The outward shift of the neighbours, defect formation energy and gap between filled and empty levels reported here for 7 point defects in crystals that contain lutetium are calculated values. They were obtained with VASP, using PBEsol.

| crystal | crystal structure | defect | mean outward shift of neighbours (Å) | defect formation energy (eV) | gap between filled and empty levels (eV) |
|---|---|---|---|---|---|
| La2LuY3O9 | P3m1 | Y vacancy (site 3 of 3), cell of 44 atoms | 0.3 | 12.698 | 0.0 |
| LuNbO4 | P2/c | Nb vacancy, cell of 23 atoms | 0.2 | 16.969 | 0.0 |
| LuTaO4 | P2/c | Ta vacancy, cell of 23 atoms | 0.2 | 17.375 | 0.0 |
| LuNiSb | half-Heusler | Sb vacancy, cell of 23 atoms | 0.1 | 4.594 | 0.0 |
| LuNiP | half-Heusler | P vacancy, cell of 23 atoms | 0.1 | 4.668 | 0.0 |
| CsLuS2 | P6_3/mmc | Cs vacancy, cell of 31 atoms | 0.0 | 2.881 | 0.0 |
| Lu4CdNi | F-43m | Lu vacancy (next to 2 Ni), cell of 23 atoms | 0.0 | 2.670 | 0.0 |

The defect formation energy is highest for the Ta vacancy in LuTaO4 (17.375 eV) and lowest for the Lu vacancy in Lu4CdNi (2.670 eV). In general, a larger outward shift of the neighbours is accompanied by a higher defect formation energy. Counter to this tendency, the defect formation energy of the Y vacancy in La2LuY3O9 (12.698 eV) is lower than that of the Ta vacancy in LuTaO4 (17.375 eV), even though the outward shift of the neighbours of the Y vacancy in La2LuY3O9 is larger (0.3 Å vs 0.2 Å). A mean defect formation energy of 15.681 eV is obtained for the 3 crystals that contain oxygen, compared with 3.703 eV for the rest. Only neutral defects were considered, with energies referenced to the pure elements as the source and sink of atoms.